## Mean nearest-neighbour distance and density for a set of crystals that contain hafnium

With MACE-MPA-0 in MACE 0.3.16, the mean nearest-neighbour distance and density were calculated for 13 crystals that contain hafnium. The table collects the results. Of the listed quantities, only the mean atomic mass is not a calculated result, since the formula fixes it.

| crystal | mean nearest-neighbour distance (Å) | density (g/cm³) | mean atomic mass (u) |
|---|---|---|---|
| SrCaZrHfO6 (I-4) | 2.18 | 5.95 | 49.34 |
| Hf2CrN3 (P-3m1) | 2.17 | 11.91 | 75.17 |
| Hf2P (P-62m) | 2.69 | 12.03 | 129.32 |
| HfSiGeSnO8 (I-4) | 1.80 | 7.07 | 43.83 |
| Hf4Al6AgAu (C2/m) | 2.78 | 9.27 | 98.39 |
| HfVN2 (P-6m2) | 2.14 | 10.51 | 64.36 |
| Zr2HfO6 (I4/mmm) | 2.22 | 7.49 | 50.77 |
| HfSi3O8 (Cmmm) | 1.82 | 5.95 | 32.56 |
| Hf2CN (R-3m) | 2.26 | 13.15 | 95.75 |
| KYHf2Se6 (Amm2) | 2.73 | 5.51 | 95.88 |
| Sr3Sc2HfO9 (P-3m1) | 2.22 | 5.29 | 45.02 |
| HfTiTaVSi8 (Cm) | 2.49 | 6.48 | 56.91 |
| ZrHfGeSnO8 (Pmmm) | 2.03 | 6.70 | 49.09 |

The largest mean nearest-neighbour distance in the table belongs to Hf4Al6AgAu, at 2.78 Å, and the smallest to HfSiGeSnO8, at 1.80 Å. Sorting by mean atomic mass brings out a trend: the mean nearest-neighbour distance is mostly larger where the mean atomic mass is higher, even if not in every case. Not every pair follows this. HfVN2 has a higher mean atomic mass than Sr3Sc2HfO9, 64.36 u against 45.02 u, yet its mean nearest-neighbour distance is smaller: 2.14 Å against 2.22 Å. Hf2CrN3 and Zr2HfO6 form a further exception. The mean atomic mass of Hf2CrN3, 75.17 u, is higher than the 50.77 u of Zr2HfO6, whereas the mean nearest-neighbour distance of Hf2CrN3, 2.17 Å, is smaller than the 2.22 Å of Zr2HfO6. Similar mean atomic mass (95.75 u for Hf2CN, 95.88 u for KYHf2Se6) goes here with a clearly different mean nearest-neighbour distance (2.26 Å and 2.73 Å).

Not all of the crystals here are known to be makeable, and calculations like these cannot show it. Some exist only on paper.